The table lists work function, surface energy, mean nearest-neighbour distance and density of states near the Fermi level for 12 films with (100) faces, calculated with r2SCAN in the unnamed plane-wave code.

| crystal | crystal structure | film | work function (eV) | surface energy (J/m²) | mean nearest-neighbour distance (Å) | DOS within 0.2 eV of the Fermi level (states/eV per atom) |
|---|---|---|---|---|---|---|
| RuB2(100) | Pmmn | 8.6 Å | 5.042 | 2.691 | 1.8843 | 0.27 |
| V8N(100) | P4_2/mnm | 17.2 Å | 4.760 | 2.928 | 2.1989 | 1.01 |
| CoNiSi2(100) | P2_1 | 4.4 Å | 4.776 | 1.438 | 2.2658 | 0.54 |
| Ga3Sb2N(100) | I-4m2 | 5.8 Å | 4.529 | 0.415 | 2.2935 | 0.18 |
| Ni4Mo(100) | I4/m | 11.3 Å | 4.763 | 3.039 | 2.4456 | 0.90 |
| AlCu(100) | C2/m | 13.9 Å | 3.992 | 1.502 | 2.4505 | 0.24 |
| Al2Cu(100) | I4/mcm | 15.2 Å | 4.461 | 1.480 | 2.4808 | 0.35 |
| TaNbAsP(100) | Imm2 | 10.1 Å | 4.731 | 2.522 | 2.4991 | 0.47 |
| W2MoSi6(100) | C2/m | 11.7 Å | 4.521 | 2.610 | 2.5429 | 0.28 |
| RuSn2(100) | I4/mcm | 6.4 Å | 4.057 | 0.930 | 2.6463 | 0.30 |
| TaPd8(100) | I4/mmm | 4.1 Å | 4.616 | 1.950 | 2.6526 | 1.16 |
| Ta8Pd(100) | I4/mmm | 9.6 Å | 3.841 | 3.298 | 2.7663 | 0.99 |

Where the work function is larger, the mean nearest-neighbour distance is usually smaller. One case against the tendency is TaPd8(100) versus AlCu(100): work function 4.616 eV against 3.992 eV, but mean nearest-neighbour distance 2.6526 Å against 2.4505 Å, so the mean nearest-neighbour distance of TaPd8(100) is larger. Values of work function run from 3.841 eV (Ta8Pd(100)) up to 5.042 eV (RuB2(100)).